Each row holds one of 9 crystals of three elements, together with its elastic constant C44 and shear modulus. The values come from rigid-ion Morse calculations run in LAMMPS 22 Jul 2025.

| crystal | structure | C44 (GPa) | shear modulus (GPa) |
|---|---|---|---|
| Ca3ZnO4 | Pm-3m | 53 | 71 |
| SrSnO3 | cubic perovskite | 89 | 93 |
| ZrNiO3 | R-3 | 54 | 65 |
| Mg2SnO4 | spinel | 91 | 49 |
| GeSnO4 | F-43m | 32 | 20 |
| ZrZnO3 | R3c | 111 | 99 |
| SnSiO4 | P-42_1m | 95 | 122 |
| MgGeO3 | R32 | 88 | 97 |
| Mg2GeO4 | I-42d | 60 | 32 |

A higher shear modulus usually goes with a higher elastic constant C44 in this table, with some exceptions. For Ca3ZnO4 and Mg2SnO4 the tendency is reversed: shear modulus 71 GPa against 49 GPa, elastic constant C44 53 GPa against 91 GPa, so Ca3ZnO4 has the higher shear modulus but the lower elastic constant C44. At the top end of the shear modulus range stands SnSiO4 with 122 GPa. The bottom end is GeSnO4 with 20 GPa.